**Table of minimum direct gap, volume per atom and density for crystals of three elements**

This log entry collects the minimum direct gap, volume per atom and density of 11 crystals of three elements, calculated at the rev-vdW-DF2 level in CP2K. Mean atomic mass comes from the chemical formula, not from the calculations.

| crystal | structure | minimum direct gap (eV) | mean atomic mass (u) | volume per atom (Å³) | density (g/cm³) |
|---|---|---|---|---|---|
| LiGaO2 | R-3m | 3.84 | 27.17 | 9.131 | 4.94 |
| Li2CO3 | C2/c | 5.11 | 12.31 | 9.972 | 2.05 |
| Li2HCl | R-3m | 4.16 | 12.58 | 13.161 | 1.59 |
| CuBS2 | I-42d | 1.72 | 34.62 | 14.192 | 4.05 |
| PbSb2O6 | P-31m | 1.97 | 60.75 | 15.545 | 6.49 |
| W3MoSe8 | Pmm2 | 1.12 | 106.60 | 21.014 | 8.42 |
| ZrIN | R-3m | 1.81 | 77.38 | 21.316 | 6.03 |
| CdGeP2 | I-42d | 0.53 | 61.75 | 23.240 | 4.41 |
| Ge2As2Te5 | P-3m1 | 0.49 | 103.68 | 28.405 | 6.06 |
| KLiTe | P4/nmm | 2.24 | 57.88 | 29.378 | 3.27 |
| Pb5Te4Se | I4/mmm | 0.46 | 162.54 | 34.955 | 7.72 |

On the whole, mean atomic mass and minimum direct gap move in opposite directions. Where the mean atomic mass is higher, the minimum direct gap is mostly smaller. Compared with CuBS2, PbSb2O6 has a higher mean atomic mass, 60.75 u against 34.62 u, and nevertheless a larger minimum direct gap, 1.97 eV against 1.72 eV. At the top of the range sits Li2CO3, with a minimum direct gap of 5.11 eV. Pb5Te4Se is at the bottom with 0.46 eV.